Here we give the minimum direct gaps for 12 crystals that contain oxygen. These are calculated values, obtained with PBE+rVV10L in VASP. The atomic positions and cell shapes had already been relaxed with rVV10, not with the method used for these calculations. Mean atomic masses were not computed in this study but derived from the formulas.

```json
[
  {"crystal": "SnPbO2", "structure": "Cmc2_1", "mean atomic mass (u)": 89.5, "minimum direct gap (eV)": 1.6},
  {"crystal": "SnO", "structure": "Pnma", "mean atomic mass (u)": 67.4, "minimum direct gap (eV)": 2.1},
  {"crystal": "PbSeO3", "structure": "P2_1/m", "mean atomic mass (u)": 66.8, "minimum direct gap (eV)": 2.8},
  {"crystal": "CdSn3O4", "structure": "P4mm", "mean atomic mass (u)": 66.6, "minimum direct gap (eV)": 1.3},
  {"crystal": "Cd3Sn5O8", "structure": "Cm", "mean atomic mass (u)": 66.2, "minimum direct gap (eV)": 0.6},
  {"crystal": "CdSnO2", "structure": "P4mm", "mean atomic mass (u)": 65.8, "minimum direct gap (eV)": 1.2},
  {"crystal": "ZnSn3O4", "structure": "P4mm", "mean atomic mass (u)": 60.7, "minimum direct gap (eV)": 1.6},
  {"crystal": "Ge3Sn5O8", "structure": "Cm", "mean atomic mass (u)": 58.7, "minimum direct gap (eV)": 1.9},
  {"crystal": "GeSnO2", "structure": "P4mm", "mean atomic mass (u)": 55.8, "minimum direct gap (eV)": 2.0},
  {"crystal": "ZnSnO2", "structure": "P4mm", "mean atomic mass (u)": 54.0, "minimum direct gap (eV)": 1.8},
  {"crystal": "MgSnO2", "structure": "P4mm", "mean atomic mass (u)": 43.8, "minimum direct gap (eV)": 1.9},
  {"crystal": "WMo3O12", "structure": "Pm", "mean atomic mass (u)": 41.5, "minimum direct gap (eV)": 2.3}
]
```

Cd3Sn5O8 and PbSeO3 mark the lower and upper limits of the minimum direct gap, with 0.6 eV and 2.8 eV respectively. No clear relation between minimum direct gap and mean atomic mass shows up in this table. For the other crystals the mean minimum direct gap is 2.0 eV, whereas the 3 crystals that contain cadmium average 1.0 eV.